### Table of density of states near the Fermi level and volume per atom for crystals of space group Fmmm

For 10 crystals of space group Fmmm, the density of states near the Fermi level and volume per atom given here come from PBEsol calculations run in VASP.

```
crystal	DOS within 0.2 eV of the Fermi level (states/eV per atom)	volume per atom (Å³)
NbW2Mo2	0.493	15.869
TaMo2	0.502	15.992
NaSn2	0.421	26.899
W2Mo3	0.543	15.507
Ta2WMo2	0.538	16.265
Pb2TeS	0.310	27.610
Nb2Mo5	0.533	15.881
VFe4	0.841	11.145
Fe4Co	1.001	10.903
MnHg2Ge2	0.391	19.227
```

Crystals with a higher density of states near the Fermi level mostly have a smaller volume per atom, though not without exception. The tendency does not hold for Ta2WMo2 and NbW2Mo2. With a higher density of states near the Fermi level (0.538 states/eV per atom against 0.493 states/eV per atom), Ta2WMo2 still has a larger volume per atom (16.265 Å³ against 15.869 Å³). The density of states near the Fermi level ranges from 0.310 states/eV per atom for Pb2TeS to 1.001 states/eV per atom for Fe4Co.